### Volume per atom, density and formation energy in a set of crystals of space group P-1

The following table holds calculated values. It gives the volume per atom, density and formation energy for 10 crystals of space group P-1. The calculations used SevenNet-0 in SevenNet. The column for mean atomic mass needs no calculation. It is taken from the chemical formula.

```
crystal        volume per atom (Å³)  density (g/cm³)  mean atomic mass (u)  formation energy (eV/atom)
Li4TeO5                       9.587             4.08                 23.54                     −1.7846
Na4TeO5                      12.799             3.89                 29.96                     −1.5672
MgGe2O5                      10.542             4.91                 31.20                     −1.9546
KNaGa2O4                     11.846             4.65                 33.19                     −1.7512
K4TeO5                       17.713             3.41                 36.40                     −1.4847
Zr2HfTiO8                    12.502             5.94                 44.73                     −3.3084
Sr5Sb3O12                    14.742             5.61                 49.77                     −2.2725
Sb4S5O5                      23.022             3.75                 51.95                     −0.3874
LaMnCrIr2As12                18.563             8.05                 89.96                     −0.4713
LaMnCuIr2As12                18.601             8.09                 90.64                     −0.4275
```

Crystals with a larger volume per atom mostly have a higher formation energy as well. Compare Zr2HfTiO8 with Li4TeO5. The volume per atom is larger for Zr2HfTiO8 (12.502 Å³ against 9.587 Å³). The formation energy is lower for Zr2HfTiO8 (−3.3084 eV/atom against −1.7846 eV/atom). This runs against the tendency. In the series Li4TeO5 −1.7846 eV/atom, Na4TeO5 −1.5672 eV/atom, K4TeO5 −1.4847 eV/atom, one element is replaced by the next one down its group. The formation energy increases with each step.

Whether each of these crystals can be made is not shown by these calculations. Some have so far existed only on paper.